Calculated maximum zone-centre phonon frequency without LO shift and minimum optical phonon frequency of crystals of three elements

The table below lists the maximum zone-centre phonon frequency without LO shift and minimum optical phonon frequency of 10 crystals of three elements, as I calculated them with PET-MAD-S 1.6+D3(BJ) in UPET 0.3.1. The column with the mean atomic mass is taken from the formula, not from the calculations.

| crystal | structure | max. phonon at Γ, no LO shift (cm⁻¹) | mean atomic mass (u) | min. optical phonon at Γ (cm⁻¹) |
|---|---|---|---|---|
| MgHg3Te4 | P-43m | 249 | 142 | 22.6 |
| HfPbN2 | P3m1 | 721 | 103 | 58.6 |
| Ga2InSb3 | Cm | 219 | 103 | 39.3 |
| Sn2BrN | Pmn2_1 | 469 | 83 | 49.6 |
| Al3Ga4As7 | R3m | 389 | 63 | 36.0 |
| GaInP2 | P3m1 | 360 | 62 | 65.0 |
| Al2SbP | P3m1 | 412 | 52 | 75.8 |
| ZnSnO3 | R3m | 600 | 46 | 129.6 |
| SrRu2O6 | P-31m | 660 | 43 | 110.3 |
| ScAlN2 | P4/mmm | 664 | 25 | 194.7 |

The maximum zone-centre phonon frequency without LO shift ranges from 219 cm⁻¹ for Ga2InSb3 to 721 cm⁻¹ for HfPbN2. The minimum optical phonon frequency tends to grow with the maximum zone-centre phonon frequency without LO shift, with some exceptions. The tendency does not hold for HfPbN2 and ZnSnO3. The maximum zone-centre phonon frequency without LO shift of HfPbN2 is higher (721 cm⁻¹ against 600 cm⁻¹), but its minimum optical phonon frequency (58.6 cm⁻¹) is lower than that of ZnSnO3 (129.6 cm⁻¹). Sn2BrN and GaInP2 also go against the tendency: Sn2BrN has the higher maximum zone-centre phonon frequency without LO shift (469 cm⁻¹ against 360 cm⁻¹), yet its minimum optical phonon frequency is lower than that of GaInP2 (49.6 cm⁻¹ against 65.0 cm⁻¹). I would point to SrRu2O6 and ScAlN2, whose maximum zone-centre phonon frequency without LO shift is 660 cm⁻¹ and 664 cm⁻¹, nearly the same, while the minimum optical phonon frequency is 110.3 cm⁻¹ for SrRu2O6 and 194.7 cm⁻¹ for ScAlN2. I split the table into the 3 crystals that contain gallium and the others. The mean maximum zone-centre phonon frequency without LO shift is 323 cm⁻¹ for the first group and 539 cm⁻¹ for the second.